Crystals of two elements compared by volume per atom and band gap

What this table holds is the volume per atom and band gap of 9 crystals of two elements. None of it is measured: every value comes from HSE06 calculations run in VASP.

| crystal | volume per atom (Å³) | band gap (eV) |
|---|---|---|
| PbSe (zinc blende) | 40.1 | 1.07 |
| KI (zinc blende) | 62.4 | 4.88 |
| GaN (zinc blende) | 11.4 | 3.02 |
| PbSe (CsCl type) | 26.6 | 0.00 |
| GdO (WC type) | 15.3 | 0.00 |
| K2S (antifluorite) | 34.0 | 3.32 |
| BaTe (rock salt) | 44.1 | 2.30 |
| SiO2 (P4_32_12) | 14.2 | 7.52 |
| MgSe (zinc blende) | 26.3 | 3.63 |

Knowing the band gap of a crystal here doesn't tell you much about its volume per atom, since the two aren't related in any obvious way.